Computed band gap and effective electron mass of crystals that contain indium

Collected below are the band gap and effective electron mass of 9 crystals that contain indium, obtained from TASK calculations carried out with VASP. The crystal structures had been relaxed beforehand with HSE06. The mean atomic mass is not a calculated result. It follows directly from the chemical formula.

| crystal | structure | band gap (eV) | mean atomic mass (u) | electron mass (mₑ) |
|---|---|---|---|---|
| In2Ag2TeSe3 | C2 | 1.02 | 101 | 0.12 |
| CaInAgSe3 | Cm | 1.46 | 83 | 0.29 |
| MgInAgSe3 | Cm | 1.39 | 81 | 0.21 |
| YAlIn2N4 | Cmmm | 1.37 | 50 | 0.16 |
| InAsO3 | R3m | 4.18 | 48 | 0.45 |
| ScAlIn2N4 | Cmmm | 2.06 | 45 | 0.19 |
| YSc2InN4 | P2/m | 1.70 | 44 | 0.36 |
| YScAlInN4 | P2/m | 2.36 | 41 | 0.51 |
| InBN2 | R3m | 1.64 | 38 | 0.22 |

Broadly speaking, band gap and effective electron mass move together: the crystals whose band gap is larger mostly show a larger effective electron mass. The tendency is not without exceptions. Thus ScAlIn2N4 has a larger band gap than CaInAgSe3 (2.06 eV against 1.46 eV), yet its effective electron mass is smaller: 0.19 mₑ compared with 0.29 mₑ. A mean band gap of 1.29 eV holds for the 3 crystals that contain selenium, and one of 2.22 eV for all other entries. Of the crystals listed, InAsO3 has the largest band gap, at 4.18 eV, and In2Ag2TeSe3 the smallest, at 1.02 eV.